# Shear modulus and elastic constant C13 for a set of crystals of two elements

Calculated shear modulus and elastic constant C13 are tabulated for 10 crystals of two elements. Calculations were done with PBEsol in Quantum ESPRESSO. The mean atomic mass is not a calculated result. It follows from the formula.

| crystal | structure | shear modulus (GPa) | mean atomic mass (u) | C13 (GPa) |
|---|---|---|---|---|
| BeH2 | P3_121 | 25.3 | 3.7 | 12 |
| CdAs2 | I4_122 | 20.1 | 87.4 | 37 |
| Al2Cd | CdI2 type | 15.4 | 55.5 | 57 |
| ScNi | CsCl type | 50.6 | 51.8 | 86 |
| TiNb2 | CdI2 type | 39.6 | 77.9 | 123 |
| NbS | WC type | 108.5 | 62.5 | 139 |
| VAs | NiAs type | 89.9 | 62.9 | 152 |
| AlRh | NiAs type | 75.3 | 64.9 | 154 |
| NbC | NiAs type | 147.9 | 52.5 | 199 |
| ScOs2 | P6_3/mmc | 69.2 | 141.8 | 210 |

The elastic constant C13 ranges from 12 GPa for BeH2 to 210 GPa for ScOs2. A tendency is seen: as the shear modulus rises, the elastic constant C13 mostly rises with it. Compare NbS (shear modulus 108.5 GPa, elastic constant C13 139 GPa) with ScOs2 (shear modulus 69.2 GPa, elastic constant C13 210 GPa). NbS has the higher shear modulus, yet the lower elastic constant C13.